Below are 18 films that contain antimony with their mean nearest-neighbour distance and surface energy, all calculated with SevenNet-0 using SevenNet 0.13.0.

| crystal | crystal structure | film | mean nearest-neighbour distance (Å) | surface energy (J/m²) |
|---|---|---|---|---|
| Ga2SbP(11-20) | P3m1 | 4.1 Å | 2.41 | 0.322 |
| Ga5Sb2As2P(11-20) | R3m | 4.1 Å | 2.48 | 0.345 |
| MgSnSb2(11-20) | R3m | 9.3 Å | 2.80 | 0.316 |
| ZnSb(010) | Pbca | 7.8 Å | 2.60 | 0.232 |
| AlIn2SbAs2(010) | Imm2 | 6.5 Å | 2.61 | 0.419 |
| InNi2Sb(100) | Pmn2_1 | 5.8 Å | 2.55 | 0.859 |
| MnRhSb(110) | half-Heusler | 4.2 Å | 2.58 | 1.329 |
| Sb4Te3Se3(110) | C2/m | 10.5 Å | 2.78 | 0.144 |
| NbFeSb(110) | half-Heusler | 10.5 Å | 2.49 | 1.287 |
| AlGa2SbAs2(010) | Imm2 | 10.3 Å | 2.49 | 0.478 |
| Ga3In2Sb5(11-20) | R3m | 6.7 Å | 2.71 | 0.325 |
| Ga4InSb4P(010) | Cm | 6.4 Å | 2.56 | 0.356 |
| Al2InBSb4(11-20) | R3m | 8.4 Å | 2.53 | 0.210 |
| ScPdSb(110) | half-Heusler | 6.7 Å | 2.69 | 0.980 |
| CrPdSb2(10-10) | P-3m1 | 3.5 Å | 2.68 | 0.562 |
| CdSiSbN(11-20) | P3m1 | 9.8 Å | 2.03 | 0.277 |
| Al2Ga3Sb5(11-20) | R3m | 8.8 Å | 2.66 | 0.393 |
| AlIn2Sb2As(11-20) | P3m1 | 4.4 Å | 2.63 | 0.308 |

MnRhSb(110) has the highest surface energy in the table, 1.329 J/m². Sb4Te3Se3(110) has the lowest surface energy, 0.144 J/m². In this table, surface energy and mean nearest-neighbour distance show no clear relation.